Here are the outward shift of the neighbours, maximum shift of a host atom, defect formation energy and gap between filled and empty levels of 9 point defects in crystals that contain oxygen, as obtained from r2SCAN+rVV10 calculations with the unnamed plane-wave code.

| crystal | crystal structure | defect | mean outward shift of neighbours (Å) | max. shift of a host atom (Å) | defect formation energy (eV) | gap between filled and empty levels (eV) |
|---|---|---|---|---|---|---|
| Y2Mn2O7 | Fd-3m | Mn vacancy, cell of 43 atoms | 0.150 | 0.15 | 12.466 | 0.000 |
| MgO | rock salt | Mg vacancy, cell of 53 atoms | 0.104 | 0.10 | 3.243 | 0.000 |
| Mg6NiO8 | Fm-3m | Mg vacancy, cell of 29 atoms | 0.077 | 0.09 | 9.325 | 0.000 |
| YNbO4 | C2/c | Y vacancy, cell of 23 atoms | 0.169 | 0.37 | 16.050 | 0.474 |
| La3YO6 | P3m1 | O vacancy (site 5 of 6), cell of 39 atoms | 0.061 | 0.07 | 6.953 | 0.949 |
| CaCl2O4 | – | Cl vacancy, sheet, cell of 27 atoms | -0.376 | 0.67 | 0.990 | 1.144 |
| ScZn3GaO6 | R3m | O vacancy (site 3 of 6), cell of 32 atoms | -0.138 | 0.28 | 4.701 | 1.222 |
| Cu2SO4 | Fddd | O vacancy, cell of 27 atoms | -0.279 | 0.28 | 2.876 | 1.390 |
| YTaO4 | P2/c | O vacancy (3-fold site), cell of 23 atoms | -0.145 | 0.20 | 7.013 | 1.410 |

There is a tendency for the outward shift of the neighbours to be smaller where the gap between filled and empty levels is larger. The trend breaks for the Y vacancy in YNbO4 and the Mg vacancy in MgO. Although the Y vacancy in YNbO4 has the larger gap between filled and empty levels of the two (0.474 eV and 0.000 eV), its outward shift of the neighbours is larger, at 0.169 Å against 0.104 Å. The same happens with the O vacancy in YTaO4 and the Cl vacancy in CaCl2O4. Although the O vacancy in YTaO4 has the larger gap between filled and empty levels, 1.410 eV against 1.144 eV, its outward shift of the neighbours of -0.145 Å is larger than that of the Cl vacancy in CaCl2O4, which is -0.376 Å.